Results for films that contain palladium: mean nearest-neighbour distance and surface energy

We calculated the mean nearest-neighbour distance and surface energy of 9 films that contain palladium with PET-MAD-S 1.6. The runs were done in UPET. The table below collects the results.

```
crystal         crystal structure    film  mean nearest-neighbour distance (Å)  surface energy (J/m²)
SrPd2P2(100)               I4/mmm   6.3 Å                                 2.49                    0.9
PdSb2(001)                   Pa-3   6.5 Å                                 2.63                    0.7
PdBi(10-10)             NiAs type   3.7 Å                                 2.75                    0.6
CoPdO2(11-20)                R-3m   8.4 Å                                 1.89                    2.0
SrPdP(11-20)             P6_3/mmc  10.2 Å                                 2.60                    1.1
Li2GaPd(110)                F-43m  12.8 Å                                 2.55                    1.0
Ca2MgZnPd(100)               Imm2   4.4 Å                                 2.68                    0.8
CaPdBN(100)                P4/nmm  16.8 Å                                 1.84                    1.3
K2PdAs2(100)                 Cmcm  13.2 Å                                 2.79                    0.3
```

A larger mean nearest-neighbour distance usually goes with a lower surface energy in this set. Compare SrPdP(11-20) with SrPd2P2(100). The mean nearest-neighbour distance is larger for SrPdP(11-20) (2.60 Å against 2.49 Å). The surface energy is higher for SrPdP(11-20) (1.1 J/m² against 0.9 J/m²).